## Crystals of two elements compared by densities of states near the Fermi level

This section collects densities of states near the Fermi level for 8 crystals of two elements. The values are results of PBE+D3(BJ) calculations carried out with GPAW. The crystal structures used here had been relaxed beforehand with PBEsol. Unlike the other columns, the mean atomic mass is taken from the formula and not from the calculations.

<table>
<tr><th>crystal</th><th>structure</th><th>mean atomic mass (u)</th><th>DOS within 0.2 eV of the Fermi level (states/eV per atom)</th></tr>
<tr><td>CsO2</td><td>I4/mmm</td><td>54.97</td><td>2.12</td></tr>
<tr><td>Li2Lu</td><td>cubic Laves</td><td>62.95</td><td>0.82</td></tr>
<tr><td>Au5Sb</td><td>R32</td><td>184.44</td><td>0.28</td></tr>
<tr><td>NaBi3</td><td>P6_3/mmc</td><td>162.48</td><td>0.47</td></tr>
<tr><td>In2O</td><td>Pn-3m</td><td>81.88</td><td>0.51</td></tr>
<tr><td>Ba3Sr</td><td>Fm-3m</td><td>124.90</td><td>1.44</td></tr>
<tr><td>Au3Bi2</td><td>P-3m1</td><td>201.77</td><td>0.49</td></tr>
<tr><td>In2Au3</td><td>P-3m1</td><td>164.11</td><td>0.27</td></tr>
</table>

- The mean atomic mass and the density of states near the Fermi level tend to move in opposite directions: a higher mean atomic mass usually comes with a lower density of states near the Fermi level.
- An exception is found in Au3Bi2 and In2Au3. The mean atomic mass is 201.77 u for Au3Bi2 and 164.11 u for In2Au3, so Au3Bi2 has the higher mean atomic mass, while its density of states near the Fermi level, 0.49 states/eV per atom, is higher than that of In2Au3, 0.27 states/eV per atom.
- The mean density of states near the Fermi level is 1.07 states/eV per atom for the crystals outside the group of 3 that contain gold, and 0.35 states/eV per atom within that group.
- The density of states near the Fermi level ranges from 0.27 states/eV per atom for In2Au3 to 2.12 states/eV per atom for CsO2.